For 8 crystals of space group P3m1 that contain carbon I have put together the effective electron mass and effective hole mass below. None of these numbers are measured. They come from PBE calculations run in CP2K.

| crystal | electron mass (mₑ) | hole mass (mₑ) |
|---|---|---|
| HfSi7C8 | 1.014 | 0.9 |
| HfSi4GeC6 | 0.927 | 0.6 |
| Si7GeC8 | 0.374 | 0.6 |
| TiSi3C4 | 0.445 | 0.6 |
| Si4GeC5 | 0.342 | 0.6 |
| SiSnC2 | 0.338 | 0.5 |
| GeSnC2 | 0.321 | 0.4 |
| ZrSi5C6 | 0.305 | 0.3 |

The effective hole mass is largest for HfSi7C8 (0.9 mₑ) and smallest for ZrSi5C6 (0.3 mₑ). There is a tendency for a larger effective electron mass to go with a larger effective hole mass. It is a tendency, not a strict rule.